Below are calculated electron affinity and band gap for 10 films with (001) faces. The method throughout is HISS, and the code is the unnamed code. The atomic positions and cell shapes used here were obtained earlier with HSE06.

| crystal | crystal structure | film | electron affinity (eV) | band gap (eV) |
|---|---|---|---|---|
| ScVO4(001) | I4_1/a | 10.6 Å | 4.8 | 4.851 |
| Ag2SeO4(001) | Fddd | 6.3 Å | 4.6 | 4.042 |
| Bi2SO2(001) | Pnnm | 5.7 Å | 4.5 | 1.270 |
| BaTiS4(001) | C2/c | 8.3 Å | 3.3 | 2.742 |
| GeN2(001) | Pa-3 | 7.0 Å | 3.1 | 2.715 |
| Ba2CuP2O8(001) | C2/m | 6.6 Å | 2.6 | 4.726 |
| BaMoO4(001) | I4_1/a | 9.5 Å | 2.3 | 6.362 |
| GaBiO3(001) | Pcca | 9.9 Å | 2.2 | 3.405 |
| SrGeF6(001) | Fm-3m | 12.6 Å | 2.0 | 9.358 |
| Ca2PN3(001) | Cmce | 11.2 Å | 1.2 | 3.931 |

The largest electron affinity belongs to ScVO4(001), with 4.8 eV, and the smallest electron affinity to Ca2PN3(001), with 1.2 eV. As far as this table goes, the electron affinity and the band gap are not related in any obvious way.